Density, Debye temperature and bulk modulus across crystals that contain gold

I calculated the density, Debye temperature and bulk modulus for 9 crystals that contain gold with PBEsol, using the unnamed code, and put the results in the table below. The mean atomic mass doesn't come out of the calculations at all. It is fixed by the formula.

| crystal | structure | density (g/cm³) | elastic Debye temperature (K) | bulk modulus (GPa) | mean atomic mass (u) |
|---|---|---|---|---|---|
| CoAuSn2 | P-3m1 | 10.802 | 263.81 | 120.08 | 123 |
| Tl2CuAuO2 | C2/m | 9.125 | 82.72 | 20.78 | 117 |
| RbAuIBr2 | P-1 | 5.440 | 98.51 | 14.19 | 114 |
| Ga2Au | CdI2 type | 10.758 | 203.18 | 81.35 | 112 |
| CaCuAuSn2 | P2/m | 7.977 | 203.26 | 70.27 | 108 |
| CuAuGe2 | P-3m1 | 9.918 | 225.88 | 108.12 | 101 |
| Fe3Au | Cu3Au type | 11.924 | 369.93 | 202.81 | 91 |
| V5Au | Cmmm | 9.233 | 403.13 | 202.85 | 75 |
| Cs2AuPCl6 | P4/mmm | 4.424 | 201.88 | 31.30 | 71 |

Of all the crystals listed, V5Au has the highest Debye temperature and Tl2CuAuO2 the lowest Debye temperature: 403.13 K and 82.72 K, respectively. As a rule, a higher Debye temperature goes along with a higher bulk modulus in this table, though it doesn't hold for every pair. RbAuIBr2 and Tl2CuAuO2 go against it. The Debye temperature of RbAuIBr2 is higher than that of Tl2CuAuO2 (98.51 K and 82.72 K), but the bulk modulus of RbAuIBr2 is lower: 14.19 GPa compared with 20.78 GPa.